## Density and mean nearest-neighbour distance in crystals that contain gold, computed values

Below are density and mean nearest-neighbour distance for 6 crystals that contain gold. All numbers come from revPBE calculations run in VASP.

| crystal | density (g/cm³) | mean nearest-neighbour distance (Å) |
|---|---|---|
| GaAuMo2 (P4/mmm) | 11.8 | 2.77 |
| GaFe2Au (P4/mmm) | 10.9 | 2.66 |
| GaAuRu2 (P4/mmm) | 12.8 | 2.65 |
| AuW (CsCl type) | 18.7 | 2.80 |
| GaAuRe2 (P4/mmm) | 17.2 | 2.67 |
| AuPt3 (Cu3Au type) | 19.9 | 2.85 |

Crystals with a larger mean nearest-neighbour distance mostly have a higher density as well, though not in every case. Not every pair fits. GaAuMo2 has 2.77 Å for the mean nearest-neighbour distance and GaAuRu2 has 2.65 Å, but the density of GaAuMo2 (11.8 g/cm³) is lower than that of GaAuRu2 (12.8 g/cm³). Between GaAuRu2 (2.65 Å) and AuPt3 (2.85 Å) lies the whole spread of mean nearest-neighbour distance in this table.